# Computed elastic constant C44 and longitudinal speed of sound for crystals that contain gold

The table collects the calculated elastic constant C44 and longitudinal speed of sound of 14 crystals that contain gold, obtained with PBE as implemented in GPAW.

```
crystal	C44 (GPa)	longitudinal speed of sound (km/s)
Al5AuS8 (F-43m)	49	5.98
Ga2Au (antifluorite)	24	3.18
Ti3Au (Cu3Au type)	36	4.58
CdAu (WC type)	37	2.82
RbKAu2 (Heusler)	7	1.92
ScAuSn (half-Heusler)	55	4.14
AgAu (R-3m)	26	3.24
LuAuSn (half-Heusler)	48	3.56
CuAu (P4/mmm)	54	3.62
Nb3Au (Pm-3n)	43	4.96
YAu (CsCl type)	34	3.58
LaAu3 (P4/mmm)	12	2.70
BaAuBi (P6_3/mmc)	18	2.75
AlGaAu (half-Heusler)	36	3.80
```

- The elastic constant C44 is highest for ScAuSn (55 GPa) and lowest for RbKAu2 (7 GPa).
- A broad positive relation between elastic constant C44 and longitudinal speed of sound is seen: the crystals with a higher elastic constant C44 mostly show a higher longitudinal speed of sound.
- The tendency does not hold for LuAuSn and Ti3Au. With an elastic constant C44 of 48 GPa, LuAuSn exceeds Ti3Au (36 GPa), but its longitudinal speed of sound, 3.56 km/s, is lower than that of Ti3Au, 4.58 km/s.